## Outward shift of the neighbours and maximum gap near the Fermi level of point defects in crystals that contain thallium, calculated values

The table below gives the outward shift of the neighbours and maximum gap near the Fermi level of 9 point defects in crystals that contain thallium, as calculated with PBE in the unnamed plane-wave code.

```
crystal      crystal structure                                                               defect  mean outward shift of neighbours (Å)  max. gap near the Fermi level (eV)
TlGeI3                    Cmcm                                         Ge vacancy, cell of 29 atoms                                  0.16                                 0.9
TlBr                 rock salt                                         Tl vacancy, cell of 31 atoms                                  0.08                                 2.3
TlI                     I4/mmm  Tl vacancy, +1% biaxial strain in the (001) plane, cell of 31 atoms                                  0.08                                 2.2
Tl3AsSe3                   R3m                                  As-on-Tl antisite, cell of 28 atoms                                  0.02                                 0.4
RbTl5BrCl5                Pmmm                           Cl vacancy (site 1 of 3), cell of 23 atoms                                 -0.06                                 2.2
Tl3AsSe2S                   Cm                                   S-on-Se antisite, cell of 28 atoms                                 -0.09                                 1.0
Cs2Tl2Cl3F3                R3m                                         Cl vacancy, cell of 29 atoms                                 -0.12                                 1.6
CsTlSnF6                  P3m1                            F vacancy (1-fold site), cell of 26 atoms                                 -0.27                                 2.3
InTlP2S7                    C2                            S vacancy (site 2 of 4), cell of 32 atoms                                 -0.31                                 1.6
```

Comparison of the outward shift of the neighbours with the maximum gap near the Fermi level reveals no consistent tendency in either direction.